**Computed values of change in volume per atom, substitution energy and maximum gap near the Fermi level for tin-doped crystals**

This table gives calculated values of the change in volume per atom, substitution energy and maximum gap near the Fermi level for 15 tin-doped crystals, with every calculation done in the unnamed plane-wave code at the r2SCAN level.

| crystal | crystal structure | defect | change in volume (%) | substitution energy (eV) | max. gap near the Fermi level (eV) |
|---|---|---|---|---|---|
| AlGaInAs3 | Cm | Sn-doped, cell of 36 atoms | 1.9 | 1.57 | 0.8 |
| ScAlGa2O6 | R3 | Sn-doped, cell of 40 atoms | 4.4 | 6.65 | 3.9 |
| Ga2SeS2 | I4_1md | Sn-doped, cell of 30 atoms | 2.1 | 1.88 | 1.1 |
| AlGaBi2O6 | R3 | Sn-doped, cell of 40 atoms | -0.7 | 0.61 | 1.4 |
| Al5In2As4P3 | R3m | Sn-doped, cell of 42 atoms | 1.9 | 2.75 | 1.2 |
| KNa2AsO4 | I-42m | Sn-doped, cell of 32 atoms | 3.3 | 3.71 | 3.8 |
| ScAl2In3N6 | P31m | Sn-doped, cell of 36 atoms | 0.5 | 1.17 | 1.6 |
| Pb2Bi2Te5 | Cm | Sn-doped, cell of 36 atoms | -0.7 | 0.28 | 0.2 |
| AlCu2BS4 | I-4 | Sn-doped, cell of 32 atoms | 3.0 | 3.45 | 0.9 |
| ScInCu2O4 | P-3m1 | Sn-doped, −1% biaxial strain in the (0001) plane, cell of 32 atoms | 0.5 | 1.29 | 0.6 |
| HgTe | zinc blende | Sn-doped, cell of 32 atoms | 1.8 | 0.72 | 0.2 |
| Sc2InN3 | P-3m1 | Sn-doped, cell of 48 atoms | -0.2 | 0.77 | 1.2 |
| Al2Ga2InSb5 | R3m | Sn-doped, cell of 40 atoms | 0.0 | 0.93 | 0.5 |
| MgSe | zinc blende | Sn-doped, cell of 54 atoms | 1.5 | 3.18 | 1.6 |
| Ta3N5 | Cmcm | Sn-doped, cell of 48 atoms | 0.7 | 6.05 | 1.8 |

There is a tendency in the table for a higher substitution energy to go together with a larger change in volume per atom, even if not every crystal fits it. Not all crystals fit this pattern, as the case of Sn-doped Ta3N5 and Sn-doped Ga2SeS2 shows: the substitution energy of Sn-doped Ta3N5 is higher (6.05 eV against 1.88 eV), while its change in volume per atom is smaller (0.7 % against 2.1 %). Here the defects are neutral, with energies calculated for the exchange of atoms with the pure elements.